## Crystals of the CsCl type and their lattice parameter a and density

For 8 crystals of the CsCl type we compute the lattice parameter a and density with BLYP, using GPAW, and collect the results in the table below. The formula of each crystal fixes its mean atomic mass, so this column is not a computed result.

```
crystal	a (Å)	mean atomic mass (u)	density (g/cm³)
PbTe	4.116	167.40	8.0
YHg	3.787	144.75	8.9
NaCl	3.554	29.22	2.2
InPd	3.389	110.62	9.4
TiSe	3.271	63.42	6.0
AlRu	3.038	64.03	7.6
AlO	2.801	21.49	3.2
CuO	2.679	39.77	6.9
```

The mean atomic mass and the density largely move together: where the mean atomic mass is higher, the density is usually higher too. PbTe and InPd depart from the trend. With a mean atomic mass of 167.40 u, PbTe exceeds InPd (110.62 u), yet the density of PbTe, 8.0 g/cm³, is lower than that of InPd, 9.4 g/cm³. The heavier atoms of PbTe would by themselves make it denser than InPd. The room they take up reverses this: the volume per atom is 34.88 Å³ for PbTe and 19.46 Å³ for InPd. Among these crystals, InPd has the highest density, 9.4 g/cm³, and NaCl the lowest, 2.2 g/cm³.